### Crystals with the rock-salt structure: bulk modulus, density of states at the Fermi level and volume per atom

The table below lists the bulk modulus, density of states at the Fermi level and volume per atom of 6 crystals with the rock-salt structure, calculated with PBE in GPAW.

| crystal | bulk modulus (GPa) | DOS at the Fermi level (states/eV per atom) | volume per atom (Å³) |
|---|---|---|---|
| CrN | 204.44 | 1.6 | 8.91 |
| VN | 314.19 | 0.9 | 8.80 |
| ZrN | 252.49 | 0.3 | 12.04 |
| TiN | 280.09 | 0.4 | 9.61 |
| TiSi | 117.20 | 0.3 | 16.54 |
| ZrC | 224.35 | 0.2 | 13.00 |

In most cases a crystal with a larger volume per atom than another has a lower bulk modulus. An exception is ZrN: its volume per atom is larger than that of CrN (12.04 Å³ against 8.91 Å³), yet its bulk modulus is higher (252.49 GPa against 204.44 GPa). The highest bulk modulus in the table belongs to VN (314.19 GPa), the lowest to TiSi (117.20 GPa).